Here we compare 15 crystals of space group P4/mmm by their volume per atom, elastic constant C33, longitudinal speed of sound and Poisson's ratio. All values come from calculations with PET-OMat-S in UPET 0.3.1.

```
crystal     volume per atom (Å³)  C33 (GPa)  longitudinal speed of sound (km/s)  Poisson's ratio
BeFeCo2                     10.1        241                               6.310            0.259
HfTiV2C2N2                  10.2        635                               8.042            0.226
LiAl3Ni12                   11.1        213                               6.050            0.309
SrCoNO2                     11.7        182                               5.587            0.319
ZrTaCN                      11.7        519                               6.753            0.256
CaCuO2                      12.0        182                               6.683            0.282
Al2CoRu                     12.7        304                               6.715            0.262
YHfN2                       13.0        437                               6.459            0.214
NiPt2Os                     14.2        383                               4.646            0.319
Ti3Cu2Mo                    15.0        159                               5.215            0.367
MnAl2                       16.0        256                               7.043            0.210
GaAlAs2                     19.1        157                               4.731            0.311
In2CuSn                     22.7         66                               2.873            0.416
SnPbTeS                     30.3        107                               3.363            0.295
Pb4Te3Se                    34.2         89                               2.762            0.281
```

The Poisson's ratio ranges from 0.210 for MnAl2 to 0.416 for In2CuSn. The Poisson's ratio and the longitudinal speed of sound tend to move in opposite directions: a higher Poisson's ratio usually comes with a lower longitudinal speed of sound. The tendency does not hold for SrCoNO2 and Pb4Te3Se. Although SrCoNO2 has a higher Poisson's ratio (0.319 against 0.281), its longitudinal speed of sound is higher than that of Pb4Te3Se (5.587 km/s against 2.762 km/s).